I ran PBE calculations in GPAW 26.7.0 for 7 crystals of space group P2/c, and the table collects the resulting lattice parameter b, minimum direct gap and volume per atom.

```
crystal,b (Å),minimum direct gap (eV),volume per atom (Å³)
ZnWO4,5.8070,2.850,11.4
LuTaO4,5.7777,4.348,12.8
LaNbO4,5.7573,3.616,14.0
ScTaO4,5.7480,4.029,11.9
ZrTiO4,5.5298,2.827,13.1
NaAuTe4,4.7710,0.790,34.0
LiAuTe4,4.6145,0.604,29.9
```

The minimum direct gaps range from 0.604 eV for LiAuTe4 up to 4.348 eV for LuTaO4. I see a general tendency for the minimum direct gap to be larger when the lattice parameter b is larger. It is a tendency, not a law. The tendency does not hold for ZnWO4 compared with ScTaO4. Although the lattice parameter b of ZnWO4 is larger (5.8070 Å against 5.7480 Å), its minimum direct gap, 2.850 eV, is smaller than the 4.029 eV of ScTaO4.